Listed below are the mean nearest-neighbour distance and formation energy of 17 crystals that contain gallium, as calculated in GPAW with LDA.

```json
[
  {"crystal": "GaInO3", "structure": "P6_3/mmc", "mean nearest-neighbour distance (Å)": 1.9867, "formation energy (eV/atom)": -2.032},
  {"crystal": "Al3GaB2N6", "structure": "P3m1", "mean nearest-neighbour distance (Å)": 1.7184, "formation energy (eV/atom)": -1.145},
  {"crystal": "BeGaAgS3", "structure": "P-1", "mean nearest-neighbour distance (Å)": 2.1561, "formation energy (eV/atom)": -0.652},
  {"crystal": "Ga2SeS", "structure": "P6_3mc", "mean nearest-neighbour distance (Å)": 2.3857, "formation energy (eV/atom)": -0.628},
  {"crystal": "GaSe", "structure": "P-6m2", "mean nearest-neighbour distance (Å)": 2.4305, "formation energy (eV/atom)": -0.551},
  {"crystal": "GaBPN", "structure": "P3m1", "mean nearest-neighbour distance (Å)": 1.7629, "formation energy (eV/atom)": -0.545},
  {"crystal": "Ga4TeSe3", "structure": "P3m1", "mean nearest-neighbour distance (Å)": 2.4547, "formation energy (eV/atom)": -0.470},
  {"crystal": "GaAs", "structure": "zinc blende", "mean nearest-neighbour distance (Å)": 2.4389, "formation energy (eV/atom)": -0.316},
  {"crystal": "LiGaGe", "structure": "half-Heusler", "mean nearest-neighbour distance (Å)": 2.5520, "formation energy (eV/atom)": -0.305},
  {"crystal": "Ga2PN", "structure": "P3m1", "mean nearest-neighbour distance (Å)": 2.0697, "formation energy (eV/atom)": -0.275},
  {"crystal": "Al3GaSb3As", "structure": "R3m", "mean nearest-neighbour distance (Å)": 2.5348, "formation energy (eV/atom)": -0.198},
  {"crystal": "Ga3Sb2As", "structure": "I-4m2", "mean nearest-neighbour distance (Å)": 2.5422, "formation energy (eV/atom)": -0.173},
  {"crystal": "Ca3Ga", "structure": "Fm-3m", "mean nearest-neighbour distance (Å)": 3.2947, "formation energy (eV/atom)": -0.156},
  {"crystal": "GaIn3Sb4", "structure": "P-43m", "mean nearest-neighbour distance (Å)": 2.6953, "formation energy (eV/atom)": -0.098},
  {"crystal": "GaAuTe2", "structure": "P-3m1", "mean nearest-neighbour distance (Å)": 2.8521, "formation energy (eV/atom)": -0.087},
  {"crystal": "GaSb", "structure": "rock salt", "mean nearest-neighbour distance (Å)": 2.8217, "formation energy (eV/atom)": 0.014},
  {"crystal": "Ga3Te", "structure": "Fm-3m", "mean nearest-neighbour distance (Å)": 2.9979, "formation energy (eV/atom)": 0.113}
]
```

A tendency can be observed for the mean nearest-neighbour distance to be larger in crystals whose formation energy is higher, though not without exceptions. GaBPN departs from this tendency: its formation energy is higher than that of BeGaAgS3 (-0.545 eV/atom against -0.652 eV/atom), yet its mean nearest-neighbour distance is smaller (1.7629 Å against 2.1561 Å). The same irregularity appears for Ga2PN relative to GaSe. Here Ga2PN has the higher formation energy of the two, with -0.275 eV/atom against -0.551 eV/atom, and yet its mean nearest-neighbour distance is smaller, amounting to 2.0697 Å as against 2.4305 Å for GaSe. Of the crystals in the table, Ga3Te has the highest formation energy (0.113 eV/atom) and GaInO3 the lowest (-2.032 eV/atom). Although the formation energy of GaSe (-0.551 eV/atom) is close to that of GaBPN (-0.545 eV/atom), the two differ markedly in mean nearest-neighbour distance, with 2.4305 Å and 1.7629 Å.